The volume per atom, maximum zone-centre phonon frequency without LO shift and Fermi velocity of 6 crystals that contain iridium were calculated with PW91 in SIESTA 5.4.2, and the results are collected in the following table. Volumes calculated with PW91 are usually slightly larger than measured, which makes the densities slightly too low.

```
crystal  structure  volume per atom (Å³)  max. phonon at Γ, no LO shift (cm⁻¹)  mean Fermi velocity (×10⁵ m/s)
IrSn2     fluorite                 22.48                                146.09                             7.2
IrSn     NiAs type                 20.06                                170.80                             7.0
MgAlIr2    Heusler                 14.31                                363.13                             9.5
AlIr     CsCl type                 13.81                                293.92                             4.3
IrSi     CsCl type                 13.67                                165.67                             3.4
CuIr        P4/mmm                 13.47                                246.84                             3.4
```

The Fermi velocity and the volume per atom tend to rise together: where the Fermi velocity is higher, the volume per atom is usually larger too. One exception is MgAlIr2 compared with IrSn2. Its Fermi velocity of 9.5 ×10⁵ m/s exceeds the 7.2 ×10⁵ m/s of IrSn2, while its volume per atom of 14.31 Å³ is smaller than the 22.48 Å³ of IrSn2.